## Table of formation energy, maximum zone-centre phonon frequency without LO shift, band gap and minimum optical phonon frequency for crystals that contain cadmium

We calculated the formation energy, maximum zone-centre phonon frequency without LO shift, band gap and minimum optical phonon frequency of 13 crystals that contain cadmium with PBEsol in VASP. The results are collected in the table below.

| crystal | structure | formation energy (eV/atom) | max. phonon at Γ, no LO shift (cm⁻¹) | band gap (eV) | min. optical phonon at Γ (cm⁻¹) |
|---|---|---|---|---|---|
| Cd2SbBr | P3m1 | -0.246 | 176 | 0.000 | 20 |
| CdZnS2 | P4/mmm | -0.484 | 288 | 0.000 | -60 |
| Mg4CdS5 | I-4m2 | -1.253 | 401 | 2.597 | 53 |
| CdPb3Se4 | R-3m | -0.517 | 153 | 0.325 | 41 |
| MgGa4CdO8 | F-43m | -1.982 | 731 | 2.288 | 129 |
| Al2CdS4 | I-4 | -0.971 | 446 | 2.850 | 87 |
| Be4CdS5 | I-4m2 | -0.952 | 634 | 2.646 | 64 |
| Al2CdCu | P-3m1 | 0.032 | 285 | 0.000 | 84 |
| ZnCd | WC type | 0.103 | 157 | 0.000 | 62 |
| BeCdNCl | P3m1 | -0.323 | 1096 | 0.471 | -106 |
| Al2CdTe4 | I-4 | -0.403 | 327 | 1.690 | 50 |
| CdHg2Te2S | P3m1 | -0.215 | 259 | 0.000 | 18 |
| Cd7Si | P4/mmm | 0.131 | 145 | 0.000 | 28 |

Crystals with a larger band gap mostly have a lower formation energy. This is a tendency, not a strict rule. The tendency does not hold for Al2CdS4 and MgGa4CdO8. For Al2CdS4, the band gap is 2.850 eV and the formation energy is -0.971 eV/atom. For MgGa4CdO8, they are 2.288 eV and -1.982 eV/atom. So Al2CdS4 has the larger band gap but the higher formation energy. Likewise, BeCdNCl does not follow the tendency when set against CdZnS2. With 0.471 eV, BeCdNCl has the larger band gap, while CdZnS2 has 0.000 eV. The formation energy of BeCdNCl, however, is higher: -0.323 eV/atom, where CdZnS2 has -0.484 eV/atom. Band gaps calculated with PBEsol are usually smaller than measured ones. Negative values in the phonon table are the usual way of writing imaginary frequencies. Their presence means the structure, as given, is not a stable one.